Transverse speed of sound, elastic constant C44 and minimum optical phonon frequency: results for crystals of three elements

This table covers 8 crystals of three elements. Listed are transverse speed of sound, elastic constant C44 and minimum optical phonon frequency, calculated at the SevenNet-0 level with SevenNet.

```
crystal    structure  transverse speed of sound (km/s)  C44 (GPa)  min. optical phonon at Γ (cm⁻¹)
Si7Ge3Sn2       P3m1                              2.62       22.8                               32
LiSbSe2         R-3m                              1.83       16.6                              −33
Na2V3Cl8        R-3m                              1.70        4.9                               63
GaBP2            R3m                              3.18       34.1                              131
Tl2PBr        P4/mmm                              0.94        5.4                              −91
AgPt2Ru         P3m1                              1.52       17.2                               26
Sc6InN7         R-3m                              4.33       83.5                               69
SiSn3O8          R-3                              3.94       85.7                               75
```

The table shows a tendency for minimum optical phonon frequency to be higher where transverse speed of sound is higher. Compare Sc6InN7 and GaBP2: Sc6InN7 has the higher transverse speed of sound (4.33 km/s, 3.18 km/s), yet its minimum optical phonon frequency of 69 cm⁻¹ is lower than that of GaBP2, 131 cm⁻¹. Values of minimum optical phonon frequency range from −91 cm⁻¹ for Tl2PBr to 131 cm⁻¹ for GaBP2. Negative entries in the phonon table denote imaginary frequencies. Their presence shows that the structure is not stable in this form.